# Calculated maximum shift of a host atom and defect formation energy of oxygen interstitials

The following table covers 12 oxygen interstitials. The maximum shift of a host atom and defect formation energy given there were calculated in MACE with MACE-MPA-0.

```
crystal    crystal structure                            defect  max. shift of a host atom (Å)  defect formation energy (eV)
Ti2N                I4_1/amd  O interstitial, cell of 31 atoms                           0.04                        -4.750
Zr3CN                    R-3  O interstitial, cell of 31 atoms                           0.10                        -4.836
ZrTaB4                P6/mmm  O interstitial, cell of 25 atoms                           0.14                         0.853
Ta                       bcc  O interstitial, cell of 33 atoms                           0.36                        -2.721
Ta2AlCu                 Pmmm  O interstitial, cell of 33 atoms                           0.39                        -1.655
Zr2HfSiO8                I-4  O interstitial, cell of 25 atoms                           0.43                         2.033
Al2O3                    R-3  O interstitial, cell of 41 atoms                           0.45                         3.226
GeSe2                  I-42d  O interstitial, cell of 25 atoms                           0.53                        -0.913
LaYO3                   P3m1  O interstitial, cell of 31 atoms                           0.75                        -0.016
CdAs2O6                P-31m  O interstitial, cell of 28 atoms                           0.81                         2.334
BaSrTi2O6               Amm2  O interstitial, cell of 31 atoms                           0.91                         1.637
YGa2BiO6                  R3  O interstitial, cell of 31 atoms                           0.99                         1.033
```

There is a general tendency for the defect formation energy to be higher where the maximum shift of a host atom is larger. An exception can be seen in the O interstitial in YGa2BiO6, whose maximum shift of a host atom (0.99 Å) is larger than that of the O interstitial in Al2O3 (0.45 Å), while its defect formation energy (1.033 eV) is lower than that of the O interstitial in Al2O3 (3.226 eV). The tendency does not hold for the O interstitial in LaYO3 and the O interstitial in Zr2HfSiO8 either. Of these two, the O interstitial in LaYO3 has the larger maximum shift of a host atom (0.75 Å versus 0.43 Å), and yet its defect formation energy of -0.016 eV is lower than that of the O interstitial in Zr2HfSiO8, which is 2.033 eV. The 6 crystals that contain oxygen have a mean maximum shift of a host atom of 0.72 Å, the others one of 0.26 Å.

I have treated the defects as neutral, and the energies are stated relative to the pure elements, with which atoms are exchanged.